Here we collect 17 point defects in crystals that contain nitrogen and list their maximum shift of a host atom, outward shift of the neighbours and defect formation energy. All values were calculated with SevenNet-l3i5, using SevenNet 0.13.0.

```json
[
  {"crystal": "InN", "crystal structure": "zinc blende", "defect": "N vacancy, cell of 31 atoms", "max. shift of a host atom (Å)": 0.049, "mean outward shift of neighbours (Å)": -0.049, "defect formation energy (eV)": 1.80},
  {"crystal": "Si3GeSn2N8", "crystal structure": "Imm2", "defect": "Si-on-Sn antisite, cell of 28 atoms", "max. shift of a host atom (Å)": 0.183, "mean outward shift of neighbours (Å)": -0.169, "defect formation energy (eV)": -2.98},
  {"crystal": "Al3InN4", "crystal structure": "Pm-3m", "defect": "Al vacancy, cell of 31 atoms", "max. shift of a host atom (Å)": 0.234, "mean outward shift of neighbours (Å)": 0.210, "defect formation energy (eV)": 4.72},
  {"crystal": "Sc3ZrN4", "crystal structure": "Pm-3m", "defect": "Zr vacancy, cell of 31 atoms", "max. shift of a host atom (Å)": 0.125, "mean outward shift of neighbours (Å)": 0.125, "defect formation energy (eV)": 4.72},
  {"crystal": "ZrTiN2", "crystal structure": "Pmmn", "defect": "Ti vacancy, cell of 31 atoms", "max. shift of a host atom (Å)": 0.125, "mean outward shift of neighbours (Å)": 0.099, "defect formation energy (eV)": 3.28},
  {"crystal": "ZrTaN2", "crystal structure": "P-6m2", "defect": "Ta vacancy, cell of 35 atoms", "max. shift of a host atom (Å)": 0.095, "mean outward shift of neighbours (Å)": 0.075, "defect formation energy (eV)": 3.17},
  {"crystal": "Ga3AlN4", "crystal structure": "P3m1", "defect": "Ga vacancy (site 2 of 3), cell of 31 atoms", "max. shift of a host atom (Å)": 0.205, "mean outward shift of neighbours (Å)": 0.191, "defect formation energy (eV)": 7.09},
  {"crystal": "Ge2SiN4", "crystal structure": "Cc", "defect": "N vacancy (site 3 of 4), cell of 27 atoms", "max. shift of a host atom (Å)": 0.261, "mean outward shift of neighbours (Å)": -0.142, "defect formation energy (eV)": 2.49},
  {"crystal": "WMoN2", "crystal structure": "Imm2", "defect": "W-on-Mo antisite, cell of 32 atoms", "max. shift of a host atom (Å)": 0.056, "mean outward shift of neighbours (Å)": -0.031, "defect formation energy (eV)": 0.43},
  {"crystal": "Si3N4", "crystal structure": "P6_3/m", "defect": "Si vacancy, cell of 41 atoms", "max. shift of a host atom (Å)": 0.211, "mean outward shift of neighbours (Å)": 0.138, "defect formation energy (eV)": 11.08},
  {"crystal": "Sc4InN5", "crystal structure": "C2/m", "defect": "N vacancy (next to 2 In and 4 Sc), cell of 29 atoms", "max. shift of a host atom (Å)": 0.166, "mean outward shift of neighbours (Å)": 0.033, "defect formation energy (eV)": 2.28},
  {"crystal": "Ta2NbCN2", "crystal structure": "Pm", "defect": "Nb vacancy, cell of 35 atoms", "max. shift of a host atom (Å)": 0.090, "mean outward shift of neighbours (Å)": 0.070, "defect formation energy (eV)": 4.47},
  {"crystal": "TaNbN2", "crystal structure": "Pm", "defect": "Nb vacancy (site 2 of 3), cell of 23 atoms", "max. shift of a host atom (Å)": 0.103, "mean outward shift of neighbours (Å)": 0.094, "defect formation energy (eV)": 3.36},
  {"crystal": "Sc4In3N7", "crystal structure": "C2/m", "defect": "Sc-on-In antisite (site 2 of 2), cell of 28 atoms", "max. shift of a host atom (Å)": 0.066, "mean outward shift of neighbours (Å)": -0.037, "defect formation energy (eV)": -4.48},
  {"crystal": "In4CN3", "crystal structure": "Pm-3m", "defect": "N-on-C antisite, cell of 32 atoms", "max. shift of a host atom (Å)": 0.025, "mean outward shift of neighbours (Å)": 0.001, "defect formation energy (eV)": -2.43},
  {"crystal": "Y3AlN4", "crystal structure": "P-43m", "defect": "Al vacancy, cell of 31 atoms", "max. shift of a host atom (Å)": 1.187, "mean outward shift of neighbours (Å)": 1.187, "defect formation energy (eV)": 5.22},
  {"crystal": "Zr2SN2", "crystal structure": "P6_3/mmc", "defect": "S vacancy, cell of 39 atoms", "max. shift of a host atom (Å)": 0.085, "mean outward shift of neighbours (Å)": 0.010, "defect formation energy (eV)": 3.32}
]
```

Of all the crystals listed, the Al vacancy in Y3AlN4 has the largest outward shift of the neighbours (1.187 Å) and the Si-on-Sn antisite in Si3GeSn2N8 the smallest (-0.169 Å). In most cases, going to a crystal with a larger outward shift of the neighbours also brings a higher defect formation energy. The tendency does not hold everywhere. Take the N-on-C antisite in In4CN3 and the N vacancy in Ge2SiN4: the N-on-C antisite in In4CN3 has the larger outward shift of the neighbours, 0.001 Å against -0.142 Å, but its defect formation energy of -2.43 eV is lower than the 2.49 eV of the N vacancy in Ge2SiN4. The Ti vacancy in ZrTiN2 and the Nb vacancy in Ta2NbCN2 likewise do not follow the tendency. With 0.099 Å, the Ti vacancy in ZrTiN2 has the larger outward shift of the neighbours (compared with 0.070 Å for the Nb vacancy in Ta2NbCN2), but the defect formation energy of the Ti vacancy in ZrTiN2 is lower, 3.28 eV as opposed to 4.47 eV. Averaged over the 3 crystals that contain aluminium, the outward shift of the neighbours is 0.529 Å, compared with 0.016 Å for the remaining ones.

For the defects, two conventions apply: they are neutral, and their energies are for exchange of atoms with the pure elements.